For 16 crystals that contain tellurium, the table lists formation energies. These are calculated values, obtained with PBEsol in VASP 6.6.1. The mean atomic mass isn't a calculated result, of course: it follows directly from the formula.

```
crystal               mean atomic mass (u)  formation energy (eV/atom)
FeTe (zinc blende)                      92                        0.43
Ge3SnTe4 (C2/m)                        106                       -0.13
ZnNiTe2 (R3m)                           95                       -0.15
ZnHg2PbTe4 (P1)                        148                       -0.18
Sb4Te3Se3 (C2/m)                       111                       -0.18
Hg2Sn2Te3Se (C2/m)                     138                       -0.21
Zn2Hg4Te3SeS2 (Pm)                     122                       -0.25
Sn3Te2S (P-3m1)                        107                       -0.33
TlBiTeSe (R3m)                         155                       -0.34
Cd3TeSeS (Cc)                           96                       -0.50
HfSnTe2S2 (Imma)                       103                       -0.63
ScAuTeS (Pmm2)                         100                       -0.91
Cs2Te (antifluorite)                   131                       -1.03
Ba3Zr2Te7 (I4/mmm)                     124                       -1.20
Re2MoTeO12 (P4mm)                       49                       -1.48
La2TeO6 (R-3)                           56                       -2.54
```

I can't see any clear relation between mean atomic mass and formation energy in this table. The formation energy is highest for FeTe, at 0.43 eV/atom, and lowest for La2TeO6, at -2.54 eV/atom.